Each row holds one of 8 point defects in crystals that contain aluminium, together with its change in volume per atom, substitution energy and distance to the site's neighbours. The values come from PBEsol calculations run in Quantum ESPRESSO 7.5.

```
crystal    crystal structure                                                                 defect  change in volume (%)  substitution energy (eV)  mean distance to neighbours (Å)
Ti3Al               P6_3/mmc  Ta-doped, −2.25% biaxial strain in the (0001) plane, cell of 24 atoms                  0.22                      0.21                           2.8144
BaAlSi                 P-6m2                                             Ca-doped, cell of 24 atoms                 -2.22                      0.23                           3.4538
NbAl2Ru                I-4m2                                             Cu-doped, cell of 32 atoms                  0.13                      1.10                           2.7585
Al6O                    R-3m                                              F-doped, cell of 28 atoms                  1.10                      1.48                           1.9628
AlGaIn3P5                R3m                                             Hg-doped, cell of 40 atoms                  0.71                      1.55                           2.5376
AlInCu2O4               P2/m                                              N-doped, cell of 32 atoms                  0.27                      3.84                           1.9679
AlGa4N5                  I-4                                              C-doped, cell of 30 atoms                  0.81                      3.85                           1.9569
AlAgO2              P6_3/mmc                                              P-doped, cell of 32 atoms                  5.13                      6.07                           2.4431
```

The largest change in volume per atom in the table belongs to P-doped AlAgO2, at 5.13 %, and the smallest to Ca-doped BaAlSi, at -2.22 %. Crystals with a higher substitution energy mostly have a larger change in volume per atom as well, though the rule does not hold for every pair. Not every pair follows this. N-doped AlInCu2O4 has a higher substitution energy than F-doped Al6O, 3.84 eV against 1.48 eV, yet its change in volume per atom is smaller: 0.27 % against 1.10 %. A mean change in volume per atom of 2.17 % is found for the 3 crystals that contain oxygen, and one of -0.07 % for all others. The defects are neutral, and their energies are for atoms exchanged with the pure elements.